**Point defects in crystals that contain tellurium compared by maximum shift of a host atom and outward shift of the neighbours**

For 16 point defects in crystals that contain tellurium, the table gives the maximum shift of a host atom and outward shift of the neighbours as calculated with r2SCAN in VASP.

| crystal | crystal structure | defect | max. shift of a host atom (Å) | mean outward shift of neighbours (Å) |
|---|---|---|---|---|
| Cd2HgTe2Se | P3m1 | Hg-on-Se antisite, cell of 24 atoms | 0.33 | 0.158 |
| CdSn2Te3 | P-3m1 | Te-on-Cd antisite, cell of 24 atoms | 0.12 | 0.121 |
| WTeSe | – | W-on-Se antisite, sheet, cell of 36 atoms | 0.13 | 0.102 |
| MgHgTe2 | R3m | Te-on-Hg antisite, cell of 28 atoms | 0.29 | 0.198 |
| PbBi2Te4 | – | Bi-on-Pb antisite, sheet, cell of 28 atoms | 0.05 | -0.049 |
| ZnCd2TeSe2 | P3m1 | Zn-on-Te antisite, cell of 24 atoms | 0.44 | 0.046 |
| ZnCd3Te3Se | R3m | Cd-on-Zn antisite, cell of 32 atoms | 0.17 | 0.128 |
| Sn2Pb3Te4Se | R3m | Se-on-Sn antisite (site 2 of 2), cell of 30 atoms | 0.23 | 0.041 |
| Nb3Te4 | P6_3/m | Te vacancy (6-fold site), cell of 27 atoms | 0.08 | 0.026 |
| Ti5Te4 | I4/m | Ti vacancy (12-fold site), cell of 26 atoms | 0.13 | -0.046 |
| Tl5Te3 | I4/mcm | Tl vacancy (6-fold site), cell of 31 atoms | 0.35 | 0.174 |
| Sn3Te2S | P-3m1 | Sn vacancy (next to 3 S and 3 Te), cell of 23 atoms | 0.39 | 0.159 |
| Hg6Te3Se2S | P3m1 | S-on-Se antisite (site 2 of 2), cell of 36 atoms | 0.11 | -0.086 |
| ZnCdTe2 | P3m1 | Cd-on-Zn antisite, cell of 36 atoms | 0.15 | 0.144 |
| InTlTe2 | I4/mcm | In-on-Tl antisite, cell of 32 atoms | 0.03 | -0.014 |
| Mg3Cd3Te5Se | P3m1 | Cd-on-Mg antisite (site 1 of 3), cell of 36 atoms | 0.06 | 0.043 |

The maximum shift of a host atom ranges from 0.03 Å for the In-on-Tl antisite in InTlTe2 to 0.44 Å for the Zn-on-Te antisite in ZnCd2TeSe2. A larger maximum shift of a host atom largely goes together with a larger outward shift of the neighbours, though not for every pair of crystals. Compared with the Te-on-Hg antisite in MgHgTe2, the Zn-on-Te antisite in ZnCd2TeSe2 has a larger maximum shift of a host atom (0.44 Å against 0.29 Å) but a smaller outward shift of the neighbours (0.046 Å against 0.198 Å), contrary to the trend. The comparison of the Se-on-Sn antisite in Sn2Pb3Te4Se with the Te-on-Cd antisite in CdSn2Te3 yields another exception. Here the Se-on-Sn antisite in Sn2Pb3Te4Se shows the larger maximum shift of a host atom, 0.23 Å against 0.12 Å, and nonetheless its outward shift of the neighbours is smaller, 0.041 Å against 0.121 Å.